Mean nearest-neighbour distance and formation energy of crystals of space group Pm

This table holds 9 crystals of space group Pm. Each row gives the mean nearest-neighbour distance and formation energy, calculated with PET-OMat-S in UPET 0.3.1.

| crystal | mean nearest-neighbour distance (Å) | formation energy (eV/atom) |
|---|---|---|
| Pd2Pt2Si3Ge | 2.4519 | −0.5692 |
| PdPtSiGe | 2.4823 | −0.5340 |
| Ni4Ir4Si5Ge3 | 2.3765 | −0.4786 |
| HfV3Si4 | 2.4652 | −0.4728 |
| Li3PdPt6 | 2.6724 | −0.4013 |
| GaIn7Sb2As6 | 2.6628 | −0.1953 |
| LiPd3Pt6 | 2.7315 | −0.1781 |
| MnFe4Pd3Pt2 | 2.6660 | −0.1557 |
| Sn2CN4 | 1.7764 | 0.6769 |

Pd2Pt2Si3Ge shows the lowest formation energy, −0.5692 eV/atom. Sn2CN4 shows the highest, 0.6769 eV/atom. In this table the mean nearest-neighbour distance and the formation energy show no clear relation. The mean formation energy is −0.5137 eV/atom for the 4 crystals that contain silicon and −0.0507 eV/atom for all others. These calculations do not show whether all of these crystals can be made. Some of them exist only on paper.